**Calculated minimum direct gaps of crystals of space group C2**

Calculated minimum direct gaps are given for 11 crystals of space group C2, using r2SCAN+rVV10 as implemented in VASP. Before the present calculations, each structure was relaxed with r2SCAN. Unlike the other columns, the mean atomic mass comes from the formula alone.

```
crystal       mean atomic mass (u)  minimum direct gap (eV)
Zr6TiGeO16                      38                    4.084
Rb2NaTi2AgO6                    41                    2.798
Na2TaNbO6                       42                    4.382
K2TaNbO6                        45                    4.232
TaNbAg2O6                       59                    1.904
Lu3Y3Ta2O14                     63                    4.094
ZnAl4CdSe8                      66                    2.687
ZnGa4CdSe8                      78                    1.891
In4B2Sb3As3                     89                    0.273
ZnIn4CdSe8                      91                    1.392
Al2In4Sb3As3                    92                    0.569
```

Among all entries, Na2TaNbO6 has the largest minimum direct gap at 4.382 eV, while In4B2Sb3As3 has the smallest at 0.273 eV. In general, minimum direct gap falls as mean atomic mass rises in this set. An exception is Na2TaNbO6, whose mean atomic mass of 42 u exceeds that of Zr6TiGeO16 (38 u), yet whose minimum direct gap (4.382 eV) is larger than that of Zr6TiGeO16 (4.084 eV). The trend is also broken by K2TaNbO6, whose mean atomic mass (45 u) is higher than that of Rb2NaTi2AgO6 (41 u) but whose minimum direct gap (4.232 eV) is larger than the 2.798 eV found for Rb2NaTi2AgO6. On average, minimum direct gap is 0.745 eV for the 3 crystals that contain indium and 3.259 eV for the rest.